Calculations with PBEsol in VASP 6.6.1 supply the band gap and maximum atomic spin moment of 10 sheets that contain rhenium, and these values make up the table below.

```
crystal      band gap (eV)  max. spin moment of an atom (μB)
Na2ReBr6              1.03                              2.32
Na2ReIBr5             0.97                              2.31
Na2ReI3Br3            0.88                              2.30
Na2ReI4Br2            0.84                              2.29
Na2ReI6               0.84                              2.28
V2ReMoSeS7            0.19                              0.58
OsReO6                0.00                              0.55
ReW2MoSe4S4           0.00                              0.43
ReW2MoSeS7            0.00                              0.42
ReW2MoSe8             0.00                              0.50
```

The largest maximum atomic spin moment in the table belongs to Na2ReBr6 (2.32 μB), the smallest to ReW2MoSeS7 (0.42 μB). On the whole, crystals with a larger band gap also have a larger maximum atomic spin moment. Grouping the table, we obtain a mean maximum atomic spin moment of 2.30 μB for the 5 crystals that contain sodium and of 0.50 μB for all others.